**Calculated elastic constant C11, elastic constant C33 and mean nearest-neighbour distance for crystals of space group P4/mmm**

The table lists the elastic constant C11, elastic constant C33 and mean nearest-neighbour distance of 7 crystals of space group P4/mmm, all calculated with PET-MAD-S 1.6 in UPET 0.3.1.

\begin{tabular}{lrrr}
\hline
crystal & C11 (GPa) & C33 (GPa) & mean nearest-neighbour distance (Å) \\
\hline
Ge2TeSe & 103 & 149.2 & 2.9072 \\
Ta3Nb & 172 & 154.9 & 2.8699 \\
TiTaAl2 & 238 & 190.4 & 2.8209 \\
NbPtRh2 & 367 & 388.7 & 2.7437 \\
VZn6Mo & 204 & 199.9 & 2.6704 \\
LiCu4Bi2P & 49 & 99.1 & 2.4760 \\
ZrMoC2 & 388 & 542.7 & 2.2466 \\
\hline
\end{tabular}

ZrMoC2 has the highest elastic constant C33 in the table, 542.7 GPa, while LiCu4Bi2P has the lowest, 99.1 GPa. A higher elastic constant C11 usually comes with a higher elastic constant C33 here, with some exceptions. Compare TiTaAl2 and VZn6Mo. The elastic constant C11 of TiTaAl2 is higher (238 GPa against 204 GPa), but its elastic constant C33 is lower (190.4 GPa against 199.9 GPa).